### Values of density and volume per atom calculated for crystals of three elements

For 7 crystals of three elements, the density and volume per atom were calculated with rev-vdW-DF2. The calculations were performed with Quantum ESPRESSO 7.5, and the results are collected in the table. Unlike the other columns, the mean atomic mass is not obtained from the calculations but from the formula of each crystal.

| crystal | structure | density (g/cm³) | mean atomic mass (u) | volume per atom (Å³) |
|---|---|---|---|---|
| PbSnS2 | Pmc2_1 | 6.420 | 97.5 | 25.2 |
| GeSn3O4 | Cm | 5.870 | 61.6 | 17.4 |
| MgCu2F12 | P-4m2 | 3.151 | 25.3 | 13.3 |
| ZrTiTe4 | P-3m1 | 6.381 | 108.2 | 28.2 |
| IrTe6Br3 | R-3c | 6.336 | 119.8 | 31.4 |
| ZnSnS2 | Pm | 4.123 | 62.1 | 25.0 |
| AlB4N5 | Cm | 2.502 | 14.0 | 9.3 |

When the crystals are ranked by volume per atom, the order is identical to that obtained by ranking them by mean atomic mass, without exception. The largest volume per atom in the table is found for IrTe6Br3, at 31.4 Å³, and the smallest for AlB4N5, at 9.3 Å³.